The table below lists the maximum gap near the Fermi level and substitution energy of 9 point defects in crystals that contain yttrium, calculated at the PBEsol level with GPAW.

```
crystal,crystal structure,defect,max. gap near the Fermi level (eV),substitution energy (eV)
CaY2Te2Se2,P2/m,"As-doped, cell of 28 atoms",0.329,2.531
Y3InN4,R-3m,"Sn-doped, cell of 32 atoms",0.431,4.542
Y2CoAgSb2,R3m,"Pt-doped, cell of 24 atoms",0.498,-1.366
Y2InN3,I4/mmm,"Sn-doped, cell of 30 atoms",0.706,0.659
Na3CaYSe4,P-43m,"Sr-doped, cell of 36 atoms",2.425,1.137
YScTa2O8,P2,"Mo-doped, cell of 24 atoms",2.485,3.830
LaYNb2O8,C2,"Mo-doped, cell of 24 atoms",2.567,3.302
LaYO3,P3m1,"Pb-doped, cell of 30 atoms",2.848,7.025
LaYTa2O8,P2,"Nb-doped, cell of 24 atoms",3.589,0.342
```

The substitution energy shows no clear dependence on the maximum gap near the Fermi level in these results.